Crystals of space group R-3m with their calculated elastic constant C13, transverse speed of sound and elastic constant C11

This table gives calculated elastic constant C13, transverse speed of sound and elastic constant C11 for 16 crystals of space group R-3m. The method is PET-OMat-S, and the calculations were done in UPET 0.3.1.

```
crystal     C13 (GPa)  transverse speed of sound (km/s)  C11 (GPa)
Ti3NbN4           203                               4.8     450.31
Ti3Co4Ag          113                               2.6     251.18
V7Fe6             111                               3.1     302.51
Sc7InN8            90                               5.3     390.47
CdFe6Si            −7                               2.3     156.66
Li2MgMnPd4         56                               2.2     152.62
Li2TaCo3O8         76                               3.2     217.06
Fe2CoPd           126                               2.1     228.43
Zr3HfN4           170                               3.9     407.78
VMoN2             271                               3.4     414.96
CoNiGe4           104                               2.1     165.02
Ta4NbC5           219                               3.7     531.10
Co3Rh              88                               3.3     361.05
Ni3Au             116                               2.2     278.70
Ta2NiRuSi2        129                               2.3     202.44
YAlN2              83                               3.9     311.66
```

The transverse speed of sound mostly follows the elastic constant C11. A higher elastic constant C11 usually comes with a higher transverse speed of sound. Compare Fe2CoPd with CdFe6Si. With 228.43 GPa against 156.66 GPa, Fe2CoPd has the higher elastic constant C11. Its transverse speed of sound, however, is lower, at 2.1 km/s against 2.3 km/s. Ta4NbC5 and Sc7InN8 form a further exception. For Ta4NbC5 the elastic constant C11 is 531.10 GPa and for Sc7InN8 it is 390.47 GPa, so Ta4NbC5 has the higher elastic constant C11. Even so, the transverse speed of sound of Ta4NbC5, 3.7 km/s, is lower than that of Sc7InN8, 5.3 km/s. Crystals that contain nitrogen, 5 in all, average 395.04 GPa in elastic constant C11, against 258.80 GPa for the rest. The elastic constant C11 is highest for Ta4NbC5, at 531.10 GPa, and lowest for Li2MgMnPd4, at 152.62 GPa.